Calculated shear modulus, Debye temperature and mean nearest-neighbour distance for crystals that contain aluminium

Below are shear modulus, Debye temperature and mean nearest-neighbour distance of 14 crystals that contain aluminium. All values were calculated in MACE with MACE-MPA-0+D3(BJ).

```
crystal             shear modulus (GPa)  elastic Debye temperature (K)  mean nearest-neighbour distance (Å)
AlAs (zinc blende)                   35                         362.74                               2.4544
YAl2Ga2InN6 (P1)                     72                         527.85                               1.9493
GaAlAs2 (P-4m2)                      36                         330.92                               2.4534
HfTiAl4O10 (Amm2)                    91                         656.31                               1.8672
Al4AsP3 (Amm2)                       41                         469.50                               2.3667
Al4Ga4PN7 (Cm)                       81                         614.55                               1.9312
AlGa3SbAs3 (R3m)                     31                         284.29                               2.4842
La2LuAlO6 (C2/m)                     66                         424.10                               2.0325
Y2Al2InN5 (R3m)                      80                         540.36                               2.2286
Al5GaN6 (P31m)                      107                         802.35                               1.8942
Sc3AlN4 (Cmmm)                      162                         924.10                               2.1658
Al2GaInO6 (P-3m1)                    92                         631.33                               1.9198
Hf2AlPt2Sb (I-42d)                   61                         273.94                               2.6625
YAl2Ga4InN8 (Cm)                     71                         519.95                               1.9490
```

Where the mean nearest-neighbour distance is larger, the Debye temperature is mostly lower. Sc3AlN4 is an exception: its mean nearest-neighbour distance is larger than that of Al4Ga4PN7 (2.1658 Å against 1.9312 Å), yet its Debye temperature is higher (924.10 K against 614.55 K). Likewise, Y2Al2InN5 has a larger mean nearest-neighbour distance than La2LuAlO6 (2.2286 Å against 2.0325 Å), and its Debye temperature (540.36 K) is nonetheless higher than that of La2LuAlO6 (424.10 K).